The table lists the density of states near the Fermi level and maximum atomic spin moment of 10 point defects in crystals that contain vanadium. All values were calculated with LDA in SIESTA. Before these calculations, all structures were relaxed with PBE.

\begin{tabular}{lrrrr}
\hline
crystal & crystal structure & defect & DOS within 0.4 eV of the Fermi level (states/eV per atom) & max. spin moment of an atom (μB) \\
\hline
Ti2VWO8 & Cmm2 & O vacancy (site 1 of 4), cell of 23 atoms & 0.492 & 1.788 \\
V2In2S3O3 & C2 & 16.7\% Cl & 0.479 & 1.913 \\
V6Ni16Si7 & Fm-3m & Sb-doped, cell of 29 atoms & 0.975 & 1.027 \\
VB2 & P6/mmm & Mn-doped, cell of 24 atoms & 0.459 & 1.471 \\
V3C2F & P-4m2 & 16.7\% Sn & 0.794 & 0.941 \\
HfVH4 & R-3m & H vacancy (10-fold site), cell of 23 atoms & 0.540 & 0.001 \\
VWC2 & Pmm2 & 25\% B & 0.783 & 0.001 \\
TaVRe2O8 & Cmmm & V-on-Re antisite, cell of 24 atoms & 0.437 & 0.867 \\
ZrTiVN3 & P3m1 & Zr-on-V antisite, cell of 24 atoms & 0.466 & 0.001 \\
TiVO4 & Pc & Ti vacancy, cell of 35 atoms & 0.222 & 0.729 \\
\hline
\end{tabular}

The 4 crystals that contain oxygen averaged 1.324 μB in maximum atomic spin moment, while all other crystals averaged 0.574 μB. Across these crystals, the maximum atomic spin moment and the density of states near the Fermi level varied without any clear relation to each other.